For 11 crystals of space group P3m1 that contain phosphorus, the band gaps were calculated with MS2, using GPAW. The results are given in the following table. Structural relaxation had been carried out earlier with PBE, not with the method of these calculations. Mean atomic masses follow from the formulas alone and are not part of the computed results.

```
crystal,band gap (eV),mean atomic mass (u)
In2SbP,0.000,95.6
In3AsP2,0.352,80.2
In2PN,0.000,68.7
In8P3N5,0.000,67.6
AlGa2SbP2,0.000,58.4
Al2SbP,0.739,51.7
Al3As2P,1.760,43.6
GaAlP2,1.972,39.7
Al2GaP2N,0.429,33.3
AlB2AsP2,0.966,30.9
AlB2P3,0.565,23.6
```

For the 4 entries that contain indium, the mean band gap comes to 0.088 eV. The rest of the table averages 0.919 eV. A higher mean atomic mass mostly goes together with a smaller band gap in this table. Al3As2P and AlB2P3 do not follow the tendency. The mean atomic mass is 43.6 u for Al3As2P and 23.6 u for AlB2P3, so higher for Al3As2P, while the band gap of Al3As2P (1.760 eV) is larger than that of AlB2P3 (0.565 eV).